## Gap between filled and empty levels and defect formation energy for a set of point defects in crystals that contain titanium

Using GPAW with PBE, I obtained gap between filled and empty levels and defect formation energy for 11 point defects in crystals that contain titanium. These are listed in the table.

```
crystal    crystal structure                                                               defect  gap between filled and empty levels (eV)  defect formation energy (eV)
HfTiS4                    Pc                                  Hf-on-Ti antisite, cell of 24 atoms                                     0.651                          −0.9
Hf3TiSe8                   –                           Se-on-Hf antisite, sheet, cell of 36 atoms                                     0.381                           4.7
TiNiSn          half-Heusler                                  Sn-on-Ti antisite, cell of 24 atoms                                     0.117                           2.0
TiSi5C6                 P3m1                           Si vacancy (site 1 of 5), cell of 47 atoms                                     0.659                           6.7
Zr2HfTiO8                I-4                           Zr vacancy (4-fold site), cell of 23 atoms                                     0.000                          16.0
ZrTiPb2O6               P4mm                           O vacancy (next to 1 Ti), cell of 29 atoms                                     0.715                           4.6
BaTiO3                  P4mm  Ba vacancy, −1% biaxial strain in the (001) plane, cell of 39 atoms                                     0.000                           8.1
TiTeS                      –                           Ti-on-Te antisite, sheet, cell of 36 atoms                                     0.000                           2.6
BaSrTi2O6                R3m                            O vacancy (6-fold site), cell of 29 atoms                                     0.000                           5.2
TiPbSO2                 P4mm                                         Pb vacancy, cell of 29 atoms                                     0.000                           2.7
TiSiC2                   R3m                                     C interstitial, cell of 29 atoms                                     0.058                           2.7
```

I find the highest defect formation energy for the Zr vacancy in Zr2HfTiO8 (16.0 eV) and the lowest for the Hf-on-Ti antisite in HfTiS4 (−0.9 eV). Comparing the defect formation energy with the gap between filled and empty levels, I find no consistent pattern. Averaged over the 3 crystals that contain sulfur, the defect formation energy is 1.5 eV, against 6.2 eV for the remaining ones.

Here every defect is neutral, and the energies count atoms as exchanged with the pure elements.